We consider 15 crystals that contain rubidium. Their effective hole mass and minimum direct gap were computed in VASP 6.6.1 at the r2SCAN level and are listed below. Each structure had first been relaxed with a different method, PBEsol. The mean atomic mass depends only on the formula. It is therefore not an outcome of the calculations.

```
crystal,structure,hole mass (mₑ),minimum direct gap (eV),mean atomic mass (u)
RbPbI2Br,P4/mmm,0.14,1.6,125.27
CsRbPb2Br6,P4/mmm,0.16,1.9,111.22
Rb2LiBiCl6,P4/mmm,0.25,1.9,59.96
RbLuTe2,R-3m,0.32,2.5,128.91
Rb2LuAgI6,Fm-3m,0.50,2.9,121.52
Rb3Sb2Cl9,P321,0.78,2.7,58.50
RbH,rock salt,0.93,3.3,43.24
RbGaH4,I-4m2,0.96,4.3,26.54
RbInBrCl,P4mm,1.21,3.3,78.91
Rb2TaNbO6,Pm,1.66,2.9,54.08
Rb2KBiF6,Fm-3m,2.03,5.4,53.30
RbHO,P2_1/m,2.03,4.0,34.16
Rb4HCl3,P4/mmm,2.07,4.0,56.15
RbNaLi2O2,Pmn2_1,2.17,2.1,25.72
Rb2KInF6,Fm-3m,2.23,6.4,43.88
```

The effective hole mass spans a range from 0.14 mₑ for RbPbI2Br to 2.23 mₑ for Rb2KInF6. The mean atomic mass and the effective hole mass tend to move in opposite directions. Where the mean atomic mass is higher, the effective hole mass is mostly smaller. Compare Rb4HCl3 and RbGaH4. The mean atomic mass of Rb4HCl3 is higher, at 56.15 u against 26.54 u. Yet its effective hole mass is larger: 2.07 mₑ against 0.96 mₑ. The crystals RbH and Rb2KInF6 have almost equal mean atomic mass (43.24 u and 43.88 u). Yet their effective hole mass is clearly different (0.93 mₑ and 2.23 mₑ). We may divide the table into two groups. The 3 crystals that contain oxygen have a mean effective hole mass of 1.95 mₑ. The others have one of 0.96 mₑ.